Computed shear modulus, elastic constant C44 and density of states near the Fermi level of crystals of the CsCl type

For 10 crystals of the CsCl type I computed shear modulus, elastic constant C44 and density of states near the Fermi level at the PBEsol level in ABINIT. The table gives the values.

| crystal | shear modulus (GPa) | C44 (GPa) | DOS within 0.2 eV of the Fermi level (states/eV per atom) |
|---|---|---|---|
| HfOs | 123.07 | 111.1 | 0.2 |
| MgAu | 31.91 | 58.3 | 0.3 |
| LiIn | 22.11 | 39.4 | 0.3 |
| ZrRu | 85.05 | 68.0 | 0.3 |
| AlCo | 117.96 | 153.3 | 0.4 |
| LuAu | 42.02 | 47.8 | 0.5 |
| LuAg | 36.62 | 46.0 | 0.5 |
| AlRu | 116.77 | 137.4 | 0.8 |
| LaZn | 27.03 | 39.2 | 1.0 |
| LiZr | 23.83 | 47.2 | 1.0 |

The highest shear modulus in the table belongs to HfOs (123.07 GPa), the lowest to LiIn (22.11 GPa). On the whole, a higher elastic constant C44 goes with a higher shear modulus in this table. MgAu and LuAu are an exception. MgAu has the higher elastic constant C44 (58.3 GPa against 47.8 GPa). Yet its shear modulus is lower, at 31.91 GPa against 42.02 GPa.